**Density and formation energy of crystals that contain tungsten**

Below you'll find 11 crystals that contain tungsten with their density and formation energy. These are calculated values. The method was PBEsol, run in VASP.

```json
[
  {"crystal": "CrW2MoO12 (P4)", "density (g/cm³)": 5.64, "formation energy (eV/atom)": -1.962},
  {"crystal": "IrWO5 (I4mm)", "density (g/cm³)": 6.33, "formation energy (eV/atom)": -1.219},
  {"crystal": "WGeO5 (Pmma)", "density (g/cm³)": 6.57, "formation energy (eV/atom)": -1.738},
  {"crystal": "Ti3CrW2N6 (P-6)", "density (g/cm³)": 8.92, "formation energy (eV/atom)": -1.076},
  {"crystal": "HfWO4 (Pmmm)", "density (g/cm³)": 9.99, "formation energy (eV/atom)": -2.639},
  {"crystal": "NbWCN (P-6m2)", "density (g/cm³)": 10.40, "formation energy (eV/atom)": -0.435},
  {"crystal": "HfNb3WC5 (R3m)", "density (g/cm³)": 10.53, "formation energy (eV/atom)": -0.572},
  {"crystal": "WMo (Ama2)", "density (g/cm³)": 14.70, "formation energy (eV/atom)": 0.088},
  {"crystal": "W5Ge3 (I4/mcm)", "density (g/cm³)": 15.73, "formation energy (eV/atom)": 0.134},
  {"crystal": "WN (P6_3mc)", "density (g/cm³)": 16.42, "formation energy (eV/atom)": -0.406},
  {"crystal": "W3Mo (Cu3Au type)", "density (g/cm³)": 16.91, "formation energy (eV/atom)": 0.480}
]
```

Crystals with a higher formation energy mostly have a higher density as well. It is a tendency, not a strict rule. IrWO5 is one case that doesn't fit. Its formation energy of −1.219 eV/atom is higher than the −2.639 eV/atom of HfWO4. Its density of 6.33 g/cm³ is lower than the 9.99 g/cm³ of HfWO4. The 4 crystals that contain oxygen have a mean formation energy of −1.889 eV/atom. The others average −0.255 eV/atom.